Computed formation energy and volume per atom of crystals that contain sulfur

The following table summarizes calculated formation energy and volume per atom for 9 crystals that contain sulfur. The calculations employed r2SCAN as implemented in VASP.

```
crystal       structure  formation energy (eV/atom)  volume per atom (Å³)
In2Ge2Te4S           Cm                      −0.194                  29.9
Cd4Hg4Te6SeS       Pmm2                      −0.390                  33.3
Sn4PbS5          I4/mmm                      −0.450                  25.1
Cd3Te2S          I4/mmm                      −0.453                  26.1
CdCu2SnSe2S2         C2                      −0.486                  22.8
Co4NiCuS8         F-43m                      −0.544                  14.7
K2Ag4S3            C2/m                      −0.612                  22.9
Al5CuS8           F-43m                      −1.190                  17.6
HfTiS4           P2_1/m                      −1.551                  18.9
```

A higher formation energy is, for the most part, accompanied by a larger volume per atom. This tendency is not without exceptions. Although Co4NiCuS8 has the higher formation energy (−0.544 eV/atom against −1.551 eV/atom for HfTiS4), its volume per atom of 14.7 Å³ is smaller than that of HfTiS4, 18.9 Å³. Crystals that contain tellurium, 3 in number, show a mean volume per atom of 29.8 Å³, whereas the others show a mean of 20.3 Å³. Among the crystals considered, Cd4Hg4Te6SeS has the largest volume per atom (33.3 Å³), while Co4NiCuS8 has the smallest (14.7 Å³).